For 13 crystals that contain indium, we compute the Young's modulus and minimum optical phonon frequency with PBEsol, using VASP, and collect the results in the table below.

```
crystal                Young's modulus (GPa)  min. optical phonon at Γ (cm⁻¹)
InAuTe2 (I-42d)                         43.6                               22
In3Cu5O4 (C2)                           17.9                               24
AlGaIn4As6 (P3m1)                       74.5                               30
In2SbAs (Pmn2_1)                        59.2                               36
In5P3N2 (Imm2)                          95.8                               51
AlInCu2O4 (P2/m)                       146.9                               54
Ga4InSb5 (I-4)                          70.8                               60
AlInSbP (Pmm2)                          75.7                               63
AlGa4InP6 (R3)                         116.9                               68
AlGa2In3P6 (C222)                      101.2                               73
Sc2GaInS6 (R3)                          75.7                               78
HfInAu (half-Heusler)                  152.0                              139
NbInPt (half-Heusler)                  174.4                              181
```

The highest Young's modulus we find is that of NbInPt, 174.4 GPa, and the lowest Young's modulus is that of In3Cu5O4, 17.9 GPa. As a rule, the table shows a higher minimum optical phonon frequency for crystals whose Young's modulus is higher. AlInCu2O4 does not follow this trend. Its Young's modulus is higher than that of Sc2GaInS6 (146.9 GPa against 75.7 GPa), but its minimum optical phonon frequency is lower (54 cm⁻¹ against 78 cm⁻¹).